Calculated values of effective electron mass, maximum zone-centre phonon frequency without LO shift, birefringence and electronic permittivity for crystals that contain chlorine

The effective electron mass, maximum zone-centre phonon frequency without LO shift, birefringence and electronic permittivity of 8 crystals that contain chlorine are listed in the table below. All values were calculated with PBEsol in the unnamed code.

```
crystal    structure  electron mass (mₑ)  max. phonon at Γ, no LO shift (cm⁻¹)  birefringence, extraordinary less ordinary index  electronic relative permittivity
TlCl       rock salt               0.323                                 76.43                                              0.00                              4.65
Pb2ClF3          R3m               0.810                                296.78                                              0.02                              3.68
Ba5Br8Cl2       P4/n               0.683                                183.14                                             -0.04                              3.53
AcCl3         P6_3/m               0.866                                240.30                                              0.07                              3.53
Cs4Br3Cl       Im-3m               0.304                                 86.72                                              0.00                              3.13
SrCl2       fluorite               0.375                                180.06                                              0.00                              3.02
K3I2Cl         P-3m1               0.358                                150.72                                             -0.01                              2.81
Ca2ClF3          R3m               0.566                                373.57                                             -0.02                              2.54
```

- The maximum zone-centre phonon frequency without LO shift is highest for Ca2ClF3 (373.57 cm⁻¹) and lowest for TlCl (76.43 cm⁻¹).
- A broad positive relation between maximum zone-centre phonon frequency without LO shift and effective electron mass is seen: the crystals with a higher maximum zone-centre phonon frequency without LO shift mostly show a larger effective electron mass.
- Counter to the trend, Ca2ClF3 shows an effective electron mass of 0.566 mₑ, which is smaller than the 0.866 mₑ found for AcCl3, even though Ca2ClF3 has the higher maximum zone-centre phonon frequency without LO shift (373.57 cm⁻¹ against 240.30 cm⁻¹).